This table gives calculated values of the electron affinity, minimum direct gap and ionisation energy for 10 films that contain arsenic, obtained with HSE06+D3(BJ) in VASP 6.6.1. Structural relaxation preceded the calculations and was done with r2SCAN.

```
crystal            crystal structure    film  electron affinity (eV)  minimum direct gap (eV)  ionisation energy (eV)
CdSnAs2(110)                   I-42d   4.3 Å                    3.97                      1.8                   5.664
AlIn2SbAs2(100)                 Imm2   8.7 Å                    3.64                      1.6                   5.265
CdGeAs2(110)                   I-42d   4.2 Å                    4.17                      1.6                   5.712
InAs(10-10)                 wurtzite   7.4 Å                    3.82                      1.5                   5.277
Ga3In2As4P(11-20)                R3m   6.1 Å                    4.45                      1.3                   5.450
In3Sb2As(100)                  I-4m2   9.0 Å                    3.76                      1.2                   4.977
Ga2InSbAs2(11-20)               P3m1   6.4 Å                    4.42                      1.0                   5.309
Ga4Sb3As(010)                     Cm   6.4 Å                    4.48                      1.0                   5.092
BaAgAs(11-20)               P6_3/mmc   9.1 Å                    2.66                      1.0                   3.635
GaIn2Sb2As(010)                 Imm2  13.3 Å                    4.19                      0.6                   4.829
```

The ionisation energy ranges from 3.635 eV for BaAgAs(11-20) to 5.712 eV for CdGeAs2(110). As a rule, a higher ionisation energy goes with a larger minimum direct gap, though not in every case. Ga3In2As4P(11-20) and AlIn2SbAs2(100) run against this tendency. Although the ionisation energy of Ga3In2As4P(11-20) is higher, 5.450 eV as against 5.265 eV, its minimum direct gap (1.3 eV) is smaller than that of AlIn2SbAs2(100) (1.6 eV). The tendency is also broken by Ga2InSbAs2(11-20) and In3Sb2As(100). Although the ionisation energy of Ga2InSbAs2(11-20) is higher, at 5.309 eV against 4.977 eV, its minimum direct gap of 1.0 eV is smaller than the 1.2 eV of In3Sb2As(100). The ionisation energy hardly differs between AlIn2SbAs2(100) and Ga2InSbAs2(11-20), 5.265 eV against 5.309 eV, whereas the minimum direct gap differs clearly, 1.6 eV against 1.0 eV.